## Calculated electron affinity, ionisation energy and minimum direct gap: films that contain zinc

Here we have 6 films that contain zinc, and for each one the table lists the electron affinity, ionisation energy and minimum direct gap, all calculated with HSEsol in the unnamed code. For the structures, we used ones already relaxed with HSE06, a separate method from the one used here.

| crystal | crystal structure | film | electron affinity (eV) | ionisation energy (eV) | minimum direct gap (eV) |
|---|---|---|---|---|---|
| ZnGeO3(10-11) | R-3 | 12.4 Å | 4.7 | 8.23 | 3.54 |
| Zn2GeSnAs4(100) | I-4 | 14.4 Å | 4.5 | 5.40 | 1.03 |
| MgZn2Hg2Te5(100) | I-4m2 | 6.7 Å | 3.8 | 5.46 | 1.65 |
| Zn4CdTeSe4(100) | Imm2 | 8.2 Å | 3.7 | 6.02 | 2.36 |
| Zn4CdTe4Se(100) | Imm2 | 8.6 Å | 3.4 | 5.91 | 2.49 |
| MgZn2N2(10-11) | P-3m1 | 5.1 Å | 3.1 | 4.27 | 1.22 |

Of all the crystals here, ZnGeO3(10-11) gives the largest minimum direct gap, 3.54 eV, and Zn2GeSnAs4(100) the smallest minimum direct gap, 1.03 eV. There's a trend here: go to a higher ionisation energy and the minimum direct gap tends to be larger too. Not every pair fits. With 5.40 eV, Zn2GeSnAs4(100) has a higher ionisation energy than MgZn2N2(10-11) (4.27 eV), and still its minimum direct gap of 1.03 eV is smaller than that of MgZn2N2(10-11), 1.22 eV.